Calculated band gap and interlayer binding energy for sheets that contain tellurium

Below are 10 sheets that contain tellurium. For each, the band gap and interlayer binding energy were calculated with r2SCAN+D3(BJ), using GPAW.

```
crystal,form,band gap (eV),binding energy of the two layers (J/m²)
InTe,"parallel, Te over Te",1.6,0.135
ZnSnTe2,"turned 180°, Te over Te",0.3,0.159
Bi2TeSe2,"turned 180°, Se over Se",1.3,0.168
Ga2TeSe,"parallel, Te over a hollow",1.4,0.246
BiSbTe2S,"parallel, Te over Sb",0.7,0.292
Ti2PTe2,"turned 180°, Te over Te",0.0,0.303
BiSbTe2Se,"parallel, Te over Se",0.7,0.311
Sb2TeSe2,"parallel, Se over Te",0.7,0.328
MoTeS,"parallel, Te over Mo",0.0,0.427
NbTeSe,"parallel, Se over a hollow",0.0,0.439
```

The band gap and the interlayer binding energy tend to move in opposite directions. Where the band gap is larger, the interlayer binding energy is mostly lower. Compare Ga2TeSe and ZnSnTe2. The band gap of Ga2TeSe is larger, at 1.4 eV against 0.3 eV. Yet its interlayer binding energy is higher: 0.246 J/m² against 0.159 J/m².